Calculated values (rSCAN, VASP 6.6.1) of the band gaps are tabulated for 8 crystals that contain tin. The calculations used structures previously relaxed with PBE+D3(BJ). Mean atomic masses are taken from the formulas, not from the calculations.

```
crystal	structure	mean atomic mass (u)	band gap (eV)
MoSnSe3S	P3m1	81	0.0
ZrNbSn4Se6S6	P3m1	74	0.0
ZrSnTeS3	P3m1	72	0.0
TiSnSeS3	P3m1	57	0.2
ZrSn2Se3S3	P3m1	74	0.4
ZnSn3O4	Amm2	61	1.0
MgSnO2	P4mm	44	1.7
BaSnF4	P4/nmm	55	3.9
```

A higher mean atomic mass tends to go with a smaller band gap, though not in every case. An exception is ZrSn2Se3S3: its mean atomic mass is higher than that of ZrSnTeS3 (74 u against 72 u), yet its band gap is larger (0.4 eV against 0.0 eV). Mean band gap: 0.1 eV for the 5 crystals that contain sulfur, 2.2 eV for all others. It is not shown by these calculations that all of the crystals can be made. Some exist only on paper.